## Table of band gaps for crystals of space group I4/m

Band gaps were calculated for 10 crystals of space group I4/m with PBE in SIESTA and are collected below. Structures relaxed beforehand with PBEsol. Note on mean atomic mass: derived from the formula only.

| crystal | mean atomic mass (u) | band gap (eV) |
|---|---|---|
| ZrTi4N5 | 35.27 | 0.00 |
| Sr2NbSnO6 | 48.29 | 0.00 |
| Sr2TiPbO6 | 52.63 | 1.67 |
| PbTiO3 | 60.61 | 2.22 |
| Sc4InN5 | 36.47 | 0.94 |
| Sr2ZrRuO6 | 46.35 | 0.00 |
| HfPbO3 | 86.74 | 2.33 |
| Sr2ZrHfO6 | 54.09 | 3.88 |
| HfSnO3 | 69.04 | 1.54 |
| HfTiPb2O6 | 73.68 | 2.17 |

Where the band gap is larger, the mean atomic mass is mostly higher too. Exception: Sr2ZrHfO6 has the larger band gap (3.88 eV vs 2.17 eV for HfTiPb2O6), but its mean atomic mass is lower (54.09 u vs 73.68 u). Band gaps calculated with PBE are usually smaller than measured ones.